We have now calculated the work function, mean nearest-neighbour distance and surface energy for 11 films that contain carbon, using r2SCAN in the unnamed code, and the results are collected in the table.

```
crystal        crystal structure    film  work function (eV)  mean nearest-neighbour distance (Å)  surface energy (J/m²)
CdCN2(10-10)                R-3m   4.1 Å                5.37                                 1.47                   1.03
LaC2(110)                 I4/mmm  14.0 Å                2.24                                 1.74                   0.66
HfSi4C5(100)                 I-4   3.5 Å                4.45                                 1.76                   2.80
TiCrC2(11-20)               R-3m   5.9 Å                3.97                                 1.93                   2.94
Si2C(001)                  Fd-3m   4.0 Å                4.21                                 1.97                   0.65
TaC(110)             zinc blende   3.4 Å                4.43                                 2.01                   2.56
TiWC2(11-20)               P-6m2   3.6 Å                4.18                                 2.03                   2.21
TiNbCN(010)                 C2/m   6.1 Å                3.63                                 2.04                   3.06
MoC(11-20)               WC type   5.8 Å                4.26                                 2.09                   3.55
Nb4CN(010)                P2_1/m   9.3 Å                3.43                                 2.11                   2.99
ZrC(110)               rock salt   6.6 Å                2.97                                 2.17                   3.28
```

Where the surface energy is higher, the mean nearest-neighbour distance is usually larger too. Compare TiCrC2(11-20) with TiWC2(11-20). The surface energy is higher for TiCrC2(11-20) (2.94 J/m² against 2.21 J/m²), but the mean nearest-neighbour distance of TiCrC2(11-20) is smaller (1.93 Å against 2.03 Å).